Calculations with Quantum ESPRESSO at the PBEsol level supply the work function, mean nearest-neighbour distance, surface energy and density of states near the Fermi level of the 16 films that contain copper assembled in the table.

\begin{tabular}{lrrrrrr}
\hline
crystal & crystal structure & film & work function (eV) & mean nearest-neighbour distance (Å) & surface energy (J/m²) & DOS within 0.2 eV of the Fermi level (states/eV per atom) \\
\hline
Ba2CuO3(010) & Immm & 4.1 Å & 3.0 & 2.1085 & 0.713 & 0.77 \\
NbCu(10-10) & NiAs type & 3.4 Å & 3.1 & 2.3963 & 2.308 & 2.44 \\
TiCuO2(11-20) & R-3m & 5.8 Å & 3.4 & 1.8799 & 1.223 & 0.63 \\
SrNiCuAs2(100) & I-4m2 & 6.2 Å & 3.8 & 2.4922 & 1.040 & 0.56 \\
Al3Cu2(0001) & P-3m1 & 20.0 Å & 4.3 & 2.4669 & 1.330 & 0.30 \\
ZrAlCu2(110) & Heusler & 8.7 Å & 4.4 & 2.6294 & 1.934 & 0.49 \\
ZnCu2Hg(110) & Pmmm & 4.3 Å & 4.5 & 2.5831 & 1.017 & 0.43 \\
Al4Cu5Ir(010) & C2/m & 4.0 Å & 4.5 & 2.4338 & 1.581 & 0.59 \\
Al3CoCu(11-20) & P3m1 & 4.0 Å & 4.6 & 2.3927 & 1.779 & 0.78 \\
ZrCuSiAs(100) & P4/nmm & 5.5 Å & 4.6 & 2.5153 & 1.914 & 0.62 \\
Cu5Pt(100) & C2/m & 15.7 Å & 4.6 & 2.4954 & 1.856 & 0.36 \\
Al5NiCuPt2(11-20) & P3m1 & 6.1 Å & 4.6 & 2.4246 & 1.465 & 0.52 \\
NiCu2Pt(010) & C2/m & 3.9 Å & 4.8 & 2.4614 & 2.358 & 1.50 \\
Cu3Ag(111) & Cu3Au type & 8.6 Å & 4.9 & 2.5589 & 1.365 & 0.28 \\
CoCu(001) & P2/m & 22.3 Å & 5.0 & 2.4177 & 1.966 & 0.92 \\
CdCuSe2(11-20) & R3m & 6.0 Å & 5.5 & 2.3893 & 0.429 & 0.93 \\
\hline
\end{tabular}

The largest mean nearest-neighbour distance in the set belongs to ZrAlCu2(110) (2.6294 Å), and the smallest to TiCuO2(11-20) (1.8799 Å). The data suggest that the density of states near the Fermi level is generally lower in crystals whose mean nearest-neighbour distance is larger. A counterexample is provided by NiCu2Pt(010), whose mean nearest-neighbour distance is larger than that of TiCuO2(11-20) (2.4614 Å against 1.8799 Å) while its density of states near the Fermi level is higher (1.50 states/eV per atom against 0.63 states/eV per atom). A similar mean nearest-neighbour distance does not guarantee a similar density of states near the Fermi level: NbCu(10-10) and Al5NiCuPt2(11-20), with 2.3963 Å and 2.4246 Å, have densities of states near the Fermi level of 2.44 states/eV per atom and 0.52 states/eV per atom.